This entry gives change in volume per atom and distance to the site's neighbours for 11 point defects in crystals that contain aluminium. The values come from PET-OMat-S calculations in UPET.

| crystal | crystal structure | defect | change in volume (%) | mean distance to neighbours (Å) |
|---|---|---|---|---|
| Nb6AlIn | Pm-3 | 4.17% Ta | −0.019 | 3.057 |
| Al2CoRh | P4/mmm | 25% Pd | 1.048 | 2.756 |
| AlCo | NiAs type | 12.5% In | 4.149 | 2.684 |
| AlGaInSb3 | Imm2 | 6.67% Ge | −1.519 | 2.572 |
| Al4BAs5 | R3m | Zn-doped, cell of 30 atoms | −0.230 | 2.441 |
| Al2Ga2SnO8 | C2/m | 2.5% Cl | 1.989 | 2.427 |
| InAlN2 | Cm | Si-doped, cell of 36 atoms | 4.663 | 2.356 |
| Al4As3P | P-43m | Ni-doped, cell of 32 atoms | −1.019 | 2.346 |
| AlInCu2O4 | R-3m | Cd-doped, cell of 32 atoms | 0.180 | 2.234 |
| AlIn2N3 | P3m1 | Sn-doped, cell of 36 atoms | 2.466 | 2.210 |
| Al3Ga4SbAs6 | I-4m2 | 16.7% C | −8.586 | 2.160 |

For change in volume per atom, the top value is 4.663 %, for Si-doped InAlN2. The bottom value is −8.586 %, for Al3Ga4SbAs6 with 16.7% C. Distance to the site's neighbours says little about change in volume per atom in this set. No clear pattern shows.